# Calculated density, elastic constant C12 and mean nearest-neighbour distance for crystals of space group Pm-3m

Below you'll find the density, elastic constant C12 and mean nearest-neighbour distance of 17 crystals of space group Pm-3m. Everything was calculated in VASP 6.6.1 at the r2SCAN level. The mean atomic mass is fixed by the formula alone and isn't an output of the calculations.

| crystal | density (g/cm³) | C12 (GPa) | mean nearest-neighbour distance (Å) | mean atomic mass (u) |
|---|---|---|---|---|
| Sr3AsBr3 | 3.9 | 9.0 | 3.13 | 82.50 |
| LaY3Se4 | 6.0 | 21.7 | 2.93 | 90.19 |
| Ba3GeO | 5.4 | 21.6 | 2.91 | 100.12 |
| Sr3BiN | 5.6 | 20.2 | 2.83 | 97.17 |
| Y3GaP4 | 4.3 | 34.9 | 2.81 | 57.54 |
| As | 6.3 | 31.5 | 2.71 | 74.92 |
| Sc3InN | 4.9 | 56.0 | 2.42 | 52.74 |
| HfAg3C | 10.5 | 135.3 | 2.34 | 102.82 |
| Mg3GaN | 3.4 | 52.1 | 2.30 | 31.33 |
| Zr3HfN4 | 8.8 | 113.7 | 2.28 | 63.52 |
| Hf4CN3 | 13.6 | 126.5 | 2.27 | 96.00 |
| Hf3VC4 | 11.3 | 119.2 | 2.27 | 79.31 |
| Zr3TiN4 | 6.8 | 122.2 | 2.26 | 47.20 |
| TaMo3C4 | 10.1 | 177.2 | 2.19 | 64.61 |
| TiCr3N4 | 5.9 | 119.2 | 2.10 | 32.49 |
| SrB6 | 3.4 | 13.1 | 1.90 | 21.78 |
| EuB6 | 5.0 | 10.0 | 1.87 | 30.97 |

TaMo3C4 has the highest elastic constant C12 here, 177.2 GPa. At the other end is Sr3AsBr3, with 9.0 GPa. In most cases, a crystal with a higher elastic constant C12 also has a higher density. One exception is Mg3GaN against Sr3BiN: Mg3GaN has the higher elastic constant C12 (52.1 GPa versus 20.2 GPa), but its density is lower, 3.4 g/cm³ versus 5.6 g/cm³. Compare Sc3InN with LaY3Se4 as well: Sc3InN has a higher elastic constant C12, 56.0 GPa against 21.7 GPa, and still its density of 4.9 g/cm³ is lower than the 6.0 g/cm³ we get for LaY3Se4. The 4 crystals that contain carbon have a mean elastic constant C12 of 139.6 GPa, the rest 48.1 GPa.